## Defect formation energy, maximum shift of a host atom and outward shift of the neighbours across sulfur vacancies

The table below lists the defect formation energy, maximum shift of a host atom and outward shift of the neighbours of 17 sulfur vacancies, all calculated with PET-OMat-S in UPET 0.3.1.

```
crystal      crystal structure                                               defect  defect formation energy (eV)  max. shift of a host atom (Å)  mean outward shift of neighbours (Å)
YS                   rock salt                          S vacancy, cell of 31 atoms                         0.043                           0.02                                  0.02
NbS                  NiAs type                          S vacancy, cell of 35 atoms                         0.818                           0.06                                  0.04
Ba2Li2CS                 P-6m2                          S vacancy, cell of 23 atoms                         4.491                           0.08                                 −0.04
MgS                     P6_3mc            S vacancy (site 2 of 2), cell of 31 atoms                         4.334                           0.24                                 −0.16
Hf3Se2S4                     –     S vacancy (site 2 of 2), sheet, cell of 26 atoms                         3.257                           0.32                                  0.30
AlTlSeS                    R3m                          S vacancy, cell of 27 atoms                         2.082                           0.36                                  0.36
NbIr2BiS8                    –     S vacancy (site 5 of 8), sheet, cell of 35 atoms                         0.127                           0.38                                  0.01
ZrSnSe2S2                    –                   S vacancy, sheet, cell of 35 atoms                         0.789                           0.51                                  0.46
ZnCdSeS                    R3m                          S vacancy, cell of 27 atoms                         2.431                           0.54                                 −0.26
Zn2Cd2SeS3                P3m1           S vacancy (next to 4 Cd), cell of 31 atoms                         2.603                           0.56                                 −0.30
AgBiS2                    R-3m                          S vacancy, cell of 27 atoms                         1.486                           0.59                                 −0.23
Al5CuS8                  F-43m  S vacancy (next to 3 Al and 1 Cu), cell of 27 atoms                         3.801                           0.61                                 −0.11
Zn2Cd3Te3S2                R3m  S vacancy (next to 3 Cd and 1 Zn), cell of 29 atoms                         2.755                           0.74                                 −0.22
Cd2SeS                    P3m1            S vacancy (site 1 of 2), cell of 31 atoms                         2.825                           0.78                                 −0.20
MgZnCd2S4                 P3m1  S vacancy (next to 1 Cd and 3 Mg), cell of 31 atoms                         3.511                           0.85                                 −0.21
Zn2CdSeS2                 P3m1  S vacancy (next to 1 Cd and 3 Zn), cell of 23 atoms                         3.084                           0.94                                 −0.13
In2CdS4                 spinel                          S vacancy, cell of 27 atoms                         2.445                           1.32                                 −0.23
```

The S vacancy in Ba2Li2CS has the highest defect formation energy in the table at 4.491 eV, and the S vacancy in YS the lowest at 0.043 eV. Within this table, knowing the maximum shift of a host atom doesn't help much in guessing the defect formation energy.

Defect energies are given for neutral defects, with atoms exchanged with the pure elements.